The table lists the formation energy, volume per atom and lattice parameter c of 8 crystals of space group P4/mbm that contain phosphorus, calculated with PBE in VASP.

| crystal | formation energy (eV/atom) | volume per atom (Å³) | c (Å) |
|---|---|---|---|
| V9Ni2P4 | −0.611 | 12.66 | 3.22 |
| Dy9Fe2P4 | −0.815 | 22.00 | 3.98 |
| Ti9Co2P4 | −0.897 | 14.47 | 3.42 |
| Ho9Co2P4 | −0.897 | 21.62 | 3.94 |
| Tm4Zr5Ni2P4 | −0.927 | 19.17 | 3.77 |
| Zr9Fe2P4 | −0.940 | 17.83 | 3.65 |
| Zr9Co2P4 | −0.981 | 17.80 | 3.66 |
| Zr9Ni2P4 | −1.008 | 17.87 | 3.68 |

Most crystals with a larger lattice parameter c also show a larger volume per atom. One exception is Zr9Co2P4 against Zr9Fe2P4: Zr9Co2P4 has the larger lattice parameter c (3.66 Å against 3.65 Å), yet its volume per atom is smaller (17.80 Å³ against 17.83 Å³). As a rule, PBE volumes are slightly larger than measured, so the densities are slightly low.